Results for crystals that contain iron: volume per atom, formation energy and net spin moment per atom

The following table holds the volume per atom, formation energy and net spin moment per atom of 13 crystals that contain iron. Each value was obtained from a PBE calculation in VASP.

| crystal | volume per atom (Å³) | formation energy (eV/atom) | net moment per atom (μB) |
|---|---|---|---|
| MnBeFeNi (P1) | 10.4 | -0.013 | 0.82 |
| FeW2B2 (P4/mbm) | 10.6 | -0.386 | 0.34 |
| MnFeCoSi (I-4) | 11.9 | -0.212 | 1.48 |
| Fe4Co2Mo6B (Fd-3m) | 12.5 | -0.044 | 0.08 |
| LaFe9P5 (P6_3/mmc) | 13.0 | -0.618 | 0.00 |
| LuGaFe6Ge5 (P-6m2) | 13.8 | -0.297 | 0.00 |
| Ta2Fe3Pd (P6_3/mmc) | 13.9 | -0.148 | 0.00 |
| Zr3Fe4Si4 (Immm) | 14.4 | -0.698 | 0.00 |
| Y4Fe9Si3Ge2 (R-3m) | 15.1 | -0.425 | 0.23 |
| Zr6Zn16Fe7 (Fm-3m) | 15.4 | -0.096 | 0.45 |
| LuFe6Sn6 (P6/mmm) | 17.3 | -0.094 | 0.00 |
| LaIn6Fe2Ni (Pmmn) | 21.0 | -0.158 | 0.43 |
| Sr14Fe3As12 (R3) | 29.2 | -0.906 | 0.41 |

In these data, the net spin moment per atom and the formation energy appear unrelated.